The mean nearest-neighbour distance, longitudinal speed of sound and bulk modulus of crystals of two elements

Using bond-order in LAMMPS 22 Jul 2025, we obtain the mean nearest-neighbour distance, longitudinal speed of sound and bulk modulus of 8 crystals of two elements. The table below lists the results.

<table>
<tr><th>crystal</th><th>structure</th><th>mean nearest-neighbour distance (Å)</th><th>longitudinal speed of sound (km/s)</th><th>bulk modulus (GPa)</th></tr>
<tr><td>CdTe</td><td>P3_121</td><td>2.85</td><td>2.8</td><td>35.43</td></tr>
<tr><td>CdTe</td><td>zinc blende</td><td>2.81</td><td>3.1</td><td>36.97</td></tr>
<tr><td>CdTe</td><td>wurtzite</td><td>2.81</td><td>3.2</td><td>37.01</td></tr>
<tr><td>CdSe</td><td>zinc blende</td><td>2.62</td><td>3.7</td><td>52.53</td></tr>
<tr><td>ZnTe</td><td>zinc blende</td><td>2.61</td><td>3.8</td><td>58.33</td></tr>
<tr><td>ZnTe</td><td>wurtzite</td><td>2.61</td><td>3.9</td><td>58.80</td></tr>
<tr><td>GaAs</td><td>wurtzite</td><td>2.45</td><td>5.0</td><td>75.19</td></tr>
<tr><td>GaAs</td><td>zinc blende</td><td>2.45</td><td>5.0</td><td>75.24</td></tr>
</table>

For the crystals that contain cadmium, 4 in number, the mean longitudinal speed of sound is 3.2 km/s, while the remaining crystals average 4.4 km/s. Where the longitudinal speed of sound is higher, the bulk modulus is mostly higher too.